The table lists the defect formation energy and maximum shift of a host atom of 9 point defects in crystals that contain zirconium, calculated with r2SCAN in VASP.

| crystal | crystal structure | defect | defect formation energy (eV) | max. shift of a host atom (Å) |
|---|---|---|---|---|
| ZrHfC2 | P4/mmm | Zr-on-Hf antisite, cell of 32 atoms | 0.2 | 0.02 |
| ZrNb3B8 | P6/mmm | Zr-on-Nb antisite, cell of 24 atoms | -0.9 | 0.02 |
| ZrTi2N3 | I4/mmm | Ti-on-Zr antisite, cell of 30 atoms | -0.1 | 0.06 |
| Zr4O | Pm-3m | Zr vacancy (14-fold site), cell of 39 atoms | 1.0 | 0.07 |
| ZrSiS | P4/nmm | Si vacancy, cell of 23 atoms | 1.9 | 0.07 |
| ZrCuSi2 | P4/nmm | Zr vacancy, cell of 31 atoms | 5.1 | 0.09 |
| ZrHf3O8 | Pmm2 | Zr interstitial, cell of 25 atoms | 4.1 | 0.19 |
| Mg2Zr3O8 | P6_3mc | Zr-on-Mg antisite (4-fold site), cell of 26 atoms | 0.8 | 0.36 |
| ZrNbO4 | P-4m2 | O vacancy (4-fold site), cell of 23 atoms | 4.8 | 0.45 |

Maximum shift of a host atom and defect formation energy mostly rise together: a larger maximum shift of a host atom usually means a higher defect formation energy. The Zr-on-Mg antisite in Mg2Zr3O8 and the Si vacancy in ZrSiS go against this. The Zr-on-Mg antisite in Mg2Zr3O8 has the larger maximum shift of a host atom (0.36 Å against 0.07 Å), yet its defect formation energy is lower: 0.8 eV against 1.9 eV.